These are calculated values, not measured ones: volume per atom, density and formation energy for 10 crystals that contain titanium, computed with PBEsol using VASP 6.6.1.

```json
[
  {"crystal": "HfTi2WO8", "structure": "C2/m", "volume per atom (Å³)": 11.094, "density (g/cm³)": 7.310, "formation energy (eV/atom)": -2.92},
  {"crystal": "SrZrTiSnO6", "structure": "F-43m", "volume per atom (Å³)": 12.917, "density (g/cm³)": 5.674, "formation energy (eV/atom)": -2.85},
  {"crystal": "Ti3WO8", "structure": "P2/m", "volume per atom (Å³)": 10.586, "density (g/cm³)": 5.953, "formation energy (eV/atom)": -2.84},
  {"crystal": "TiNb3O8", "structure": "Pmmm", "volume per atom (Å³)": 11.366, "density (g/cm³)": 5.534, "formation energy (eV/atom)": -2.77},
  {"crystal": "LaTi2BiO6", "structure": "Pmm2", "volume per atom (Å³)": 13.734, "density (g/cm³)": 6.524, "formation energy (eV/atom)": -2.76},
  {"crystal": "Ti4Ta4CN7", "structure": "Amm2", "volume per atom (Å³)": 10.018, "density (g/cm³)": 10.622, "formation energy (eV/atom)": -1.46},
  {"crystal": "La2TiFeS6", "structure": "Fm-3m", "volume per atom (Å³)": 18.742, "density (g/cm³)": 5.085, "formation energy (eV/atom)": -1.43},
  {"crystal": "TiSi", "structure": "NiAs type", "volume per atom (Å³)": 16.410, "density (g/cm³)": 3.843, "formation energy (eV/atom)": -0.41},
  {"crystal": "CaTi2Sn2", "structure": "P4/nmm", "volume per atom (Å³)": 23.895, "density (g/cm³)": 5.188, "formation energy (eV/atom)": -0.10},
  {"crystal": "HfTi", "structure": "C2", "volume per atom (Å³)": 19.109, "density (g/cm³)": 9.835, "formation energy (eV/atom)": 0.02}
]
```

There is a tendency for the volume per atom to be larger where the formation energy is higher. An exception to this is Ti4Ta4CN7 compared with SrZrTiSnO6. Its formation energy is higher (-1.46 eV/atom against -2.85 eV/atom), and still its volume per atom (10.018 Å³) is smaller than that of SrZrTiSnO6 (12.917 Å³). CaTi2Sn2 has the largest volume per atom in the table at 23.895 Å³, and Ti4Ta4CN7 the smallest volume per atom at 10.018 Å³.